Densities of states near the Fermi level for crystals that contain boron

For 14 crystals that contain boron, the densities of states near the Fermi level were calculated in GPAW with revPBE. The results are tabulated here. All structures had been relaxed with PBEsol prior to the calculations. Mean atomic mass is taken from the formula, not from the calculations.

```
crystal,structure,DOS within 0.2 eV of the Fermi level (states/eV per atom),mean atomic mass (u)
VFeB,P-62m,0.74,39.2
NbFeB,P-62m,0.66,53.2
TaFeB,P-62m,0.61,82.5
FeNiB8,C2/m,0.48,20.1
FeMoB,P-62m,0.48,54.2
CoB4,Pnnm,0.43,20.4
ScIn3B3,R3m,0.39,60.3
AlBSbN,Pmm2,0.28,43.4
MnCoB4,Pmm2,0.26,26.2
ZnFeB8,C2/m,0.25,20.8
FeCuB8,C2/m,0.21,20.6
AlBSb2,P3m1,0.08,70.3
GaBSb2,P3m1,0.07,81.0
InBAsP,P3m1,0.05,57.9
```

Across these crystals, the mean atomic mass does not follow the density of states near the Fermi level in any clear way.